Lattice parameter c and formation energy results for crystals of space group R-3

The following lattice parameter c and formation energy values were obtained from CP2K 2026.2 calculations with PBE+D3(BJ). The set comprised 7 crystals of space group R-3.

| crystal | c (Å) | formation energy (eV/atom) |
|---|---|---|
| ZnSiO3 | 13.8834 | −2.182 |
| GaInO3 | 14.2379 | −1.709 |
| AlGaO3 | 13.3322 | −2.458 |
| GaInSe3 | 18.1743 | −0.447 |
| CdSnO3 | 15.1067 | −1.350 |
| GaInS3 | 17.2042 | −0.681 |
| ZnSnO3 | 14.1143 | −1.470 |

As a rule, where the lattice parameter c was larger, the formation energy was higher too. Against the tendency, GaInO3 shows a larger lattice parameter c than ZnSnO3 (14.2379 Å vs. 14.1143 Å), while its formation energy is lower (−1.709 eV/atom vs. −1.470 eV/atom). The formation energy was highest for GaInSe3 (−0.447 eV/atom) and lowest for AlGaO3 (−2.458 eV/atom).